The values of electronic permittivity and minimum direct gap shown here for 11 crystals of three elements were obtained from calculations with PBE+D3(BJ), run in Quantum ESPRESSO 7.5. Structural relaxation was carried out in advance with PBE, and the values were calculated for those structures.

```
crystal          electronic relative permittivity  minimum direct gap (eV)
LiAlO2 (R-3m)                               3.103                    6.312
AlHO2 (Pmn2_1)                              3.207                    5.700
RbClO3 (R3m)                                2.296                    5.277
LaClO (P4/nmm)                              4.288                    4.158
AlB3N4 (R3m)                                4.824                    4.024
LaIO (P4/nmm)                               4.244                    3.362
ZnBeS2 (P3m1)                               5.573                    3.104
KNO3 (R3m)                                  2.133                    2.996
Be4Se3S (P-43m)                             5.831                    2.597
Al2AsP (P-4m2)                              8.831                    1.488
Al3BP4 (P-43m)                              9.280                    1.330
```

There is a general tendency for a higher electronic permittivity to go with a smaller minimum direct gap. The tendency does not hold for LaClO and KNO3. Although the electronic permittivity of LaClO is higher (4.288 compared with 2.133), its minimum direct gap of 4.158 eV is larger than the 2.996 eV of KNO3. Among the 6 crystals that contain oxygen, the electronic permittivity averages 3.212. For the remaining crystals, the average is 6.868. Among these crystals, Al3BP4 has the highest electronic permittivity, 9.280, and KNO3 has the lowest, 2.133.